The following table gives density and effective electron mass for 11 crystals of space group I-4. The values were obtained from BEEF-vdW calculations performed with VASP.

| crystal | density (g/cm³) | electron mass (mₑ) |
|---|---|---|
| MgCdGe2P4 | 3.7 | 0.12 |
| MgBeSi2As4 | 3.7 | 0.24 |
| MgCdSn2P4 | 4.0 | 0.09 |
| MgBeGe2As4 | 4.3 | 0.20 |
| MgCuAgSiSe4 | 4.5 | 0.12 |
| TiAlAgTe4 | 4.8 | 0.81 |
| ZrAlAgTe4 | 4.8 | 0.66 |
| AlAgSnTe4 | 5.1 | 0.41 |
| ZnBeGe2N4 | 5.4 | 0.24 |
| ZrHfGe2O8 | 7.0 | 0.86 |
| HfGe2SnO8 | 7.3 | 0.27 |

For the 5 crystals that contain magnesium, the density averages 4.0 g/cm³. The remaining crystals average 5.7 g/cm³. The table shows a tendency for effective electron mass and density to increase together: where the effective electron mass is larger, the density is mostly higher. MgBeSi2As4 and MgCuAgSiSe4 run against this tendency. The effective electron mass of MgBeSi2As4 is larger (0.24 mₑ against 0.12 mₑ), yet its density is lower (3.7 g/cm³ against 4.5 g/cm³).